## Calculated mean nearest-neighbour distance and band gap of films with (110) faces that contain tellurium

This table covers 9 films with (110) faces that contain tellurium. Their mean nearest-neighbour distance and band gap were obtained from calculations with r2SCAN in VASP 6.6.1.

```
crystal,crystal structure,film,mean nearest-neighbour distance (Å),band gap (eV)
ReMoTe2S2(110),Imm2,5.0 Å,2.474,0.00
ZnTe(110),zinc blende,4.4 Å,2.567,2.72
Cd2TeSe(110),–,"9 Å, Te at the surface",2.657,1.64
HgCdTe2(110),Pmc2_1,4.0 Å,2.772,1.59
SnTe(110),rock salt,6.8 Å,3.097,0.00
SrPbTe2(110),–,"9 Å, Pb at the surface",3.155,1.06
LaTe(110),rock salt,6.8 Å,3.161,0.00
Cs2Te3(110),Cmc2_1,13.7 Å,3.199,1.03
SrTe(110),–,"9 Å, Sr at the surface",3.246,2.04
```

Knowing the band gap of one of these crystals gives little indication of its mean nearest-neighbour distance.